### Calculated band gap, effective hole mass and effective electron mass for crystals that contain zinc

The table contains 10 crystals that contain zinc together with their band gap, effective hole mass and effective electron mass, which were calculated with LDA in SIESTA. Before these calculations, all structures had been relaxed with r2SCAN. The mean atomic mass was not calculated in the runs. It was worked out from the chemical formula.

| crystal | band gap (eV) | mean atomic mass (u) | hole mass (mₑ) | electron mass (mₑ) |
|---|---|---|---|---|
| Zn5CdW2N8 (P1) | 2.37 | 57 | 1.42 | 0.81 |
| ZnCO3 (R-3c) | 3.71 | 25 | 1.70 | 0.68 |
| Sc2ZnGeO6 (P-6m2) | 0.46 | 32 | 1.03 | 0.48 |
| ZnSn2Pb3S6 (P4mm) | 0.31 | 93 | 0.15 | 0.31 |
| ZnGeO3 (R3c) | 1.72 | 37 | 2.60 | 0.24 |
| Mg3Zn5S8 (Pm) | 2.42 | 41 | 0.47 | 0.18 |
| MgZn2Cd2Te5 (R3m) | 0.72 | 102 | 0.21 | 0.07 |
| MgZnCd3Te5 (R3m) | 0.76 | 106 | 0.18 | 0.07 |
| MgZnCd4Te6 (Cm) | 0.78 | 109 | 0.17 | 0.07 |
| Zn5HgTe6 (P3m1) | 0.43 | 108 | 0.18 | 0.05 |

I found that a larger effective hole mass usually went together with a lower mean atomic mass. The trend was broken by Zn5HgTe6 and ZnSn2Pb3S6: although the effective hole mass of Zn5HgTe6 (0.18 mₑ) was larger than that of ZnSn2Pb3S6 (0.15 mₑ), its mean atomic mass (108 u) was higher than that of ZnSn2Pb3S6 (93 u). Of all the crystals in the table, ZnGeO3 had the largest effective hole mass (2.60 mₑ), and ZnSn2Pb3S6 had the smallest effective hole mass (0.15 mₑ).